The table lists the volume per atom, elastic constant C44 and minimum optical phonon frequency of 10 crystals of space group P4/mmm that contain carbon, calculated with PET-MAD-S 1.6 in UPET.

\begin{tabular}{lrrr}
\hline
crystal & volume per atom (Å³) & C44 (GPa) & min. optical phonon at Γ (cm⁻¹) \\
\hline
HfWCN & 11.0 & 61 & -105.7 \\
Lu6ZnGeC2 & 20.2 & 63 & 57.6 \\
Lu6ZnInC2 & 20.9 & 64 & 62.9 \\
Ta3NbC4 & 11.2 & 85 & 10.8 \\
TaNbC2 & 11.2 & 86 & 28.8 \\
NbVC2 & 10.3 & 111 & 130.1 \\
ZrTaCN & 11.7 & 117 & 137.9 \\
Hf2TaNbC4 & 11.7 & 128 & 93.6 \\
Hf3TaC4 & 12.1 & 137 & 98.1 \\
ZrHfC2 & 12.8 & 154 & 165.0 \\
\hline
\end{tabular}

The minimum optical phonon frequency and the elastic constant C44 tend to rise together: a higher minimum optical phonon frequency usually comes with a higher elastic constant C44. Lu6ZnGeC2 runs against this tendency: its minimum optical phonon frequency is higher than that of Ta3NbC4 (57.6 cm⁻¹ against 10.8 cm⁻¹), yet its elastic constant C44 is lower (63 GPa against 85 GPa).

In this table, a negative phonon frequency stands for an imaginary frequency. An imaginary frequency means that the structure is not stable in this form.